# Electron affinity and minimum direct gap of films that contain indium

The table below gives the electron affinity and minimum direct gap for 7 films that contain indium. All numbers come from PBE calculations run in GPAW. These calculations start from structures that had already been relaxed with PBEsol.

| crystal | crystal structure | film | electron affinity (eV) | minimum direct gap (eV) |
|---|---|---|---|---|
| AlIn4Sb5(100) | Imm2 | 9.1 Å | 3.658 | 0.814 |
| YAl2InN4(010) | – | 12 Å, Y at the surface | 2.099 | 0.917 |
| Ga2InSb2As(11-20) | P3m1 | 4.3 Å | 3.517 | 1.507 |
| Al2In3As2P3(010) | Cm | 6.1 Å | 4.639 | 0.784 |
| InAlSb2(11-20) | R3m | 4.5 Å | 3.466 | 1.490 |
| In3SbAsP(010) | Imm2 | 10.9 Å | 4.100 | 0.540 |
| In4SbAsP2(010) | Cm | 10.7 Å | 3.916 | 0.877 |

When the electron affinity is larger, the minimum direct gap is usually smaller. The trend does not hold for Ga2InSb2As(11-20) and YAl2InN4(010). Ga2InSb2As(11-20) has an electron affinity of 3.517 eV, while YAl2InN4(010) has 2.099 eV. However, Ga2InSb2As(11-20) has a minimum direct gap of 1.507 eV, which is larger than the 0.917 eV of YAl2InN4(010). Among these crystals, the minimum direct gap is largest for Ga2InSb2As(11-20), with 1.507 eV. It is smallest for In3SbAsP(010), with 0.540 eV.